Density of states near the Fermi level, formation energy and volume per atom across crystals of two elements

The numbers below are calculated, not measured: density of states near the Fermi level, formation energy and volume per atom for 13 crystals of two elements, obtained with PW91 in GPAW. The mean atomic mass is listed for reference. It is fixed by the composition, not computed.

| crystal | structure | DOS within 0.2 eV of the Fermi level (states/eV per atom) | mean atomic mass (u) | formation energy (eV/atom) | volume per atom (Å³) |
|---|---|---|---|---|---|
| NiRu | P4/mmm | 1.39 | 80 | 0.1487 | 12.4 |
| ZrZn2 | cubic Laves | 1.28 | 74 | -0.2852 | 16.8 |
| MnNi3 | Cu3Au type | 1.02 | 58 | -0.1089 | 11.3 |
| FePd3 | Cu3Au type | 0.84 | 94 | -0.0984 | 14.7 |
| VPb3 | Pm-3n | 0.82 | 168 | 0.4562 | 27.3 |
| NiSb | rock salt | 0.66 | 90 | -0.0048 | 18.2 |
| LaCu2 | P6/mmm | 0.65 | 89 | -0.2485 | 21.0 |
| VSi3 | Pm-3n | 0.54 | 34 | 0.0990 | 13.7 |
| MnGa | P4/mmm | 0.47 | 62 | -0.1112 | 13.5 |
| InC | P6_3/mmc | 0.45 | 63 | 1.3491 | 16.5 |
| InCd | WC type | 0.45 | 114 | 0.0405 | 25.3 |
| PtSi | wurtzite | 0.34 | 112 | -0.3830 | 19.8 |
| Li3Pd | I4/mmm | 0.30 | 32 | -0.3179 | 14.9 |

In this set, VPb3 has the largest volume per atom, 27.3 Å³, and MnNi3 the smallest, 11.3 Å³. As a rough rule, crystals with a larger volume per atom here also tend to have a higher mean atomic mass, though not in every case.

Li3Pd and NiRu go against the trend. The volume per atom is larger for Li3Pd (14.9 Å³ versus 12.4 Å³), but the mean atomic mass of Li3Pd (32 u) is lower than that of NiRu (80 u). With a volume per atom of 14.7 Å³ for FePd3 and 14.9 Å³ for Li3Pd, the two are close in that respect, yet the mean atomic mass is quite different (94 u versus 32 u). If you take the 3 entries that contain nickel, their volume per atom averages 14.0 Å³. For the others the average is 18.4 Å³.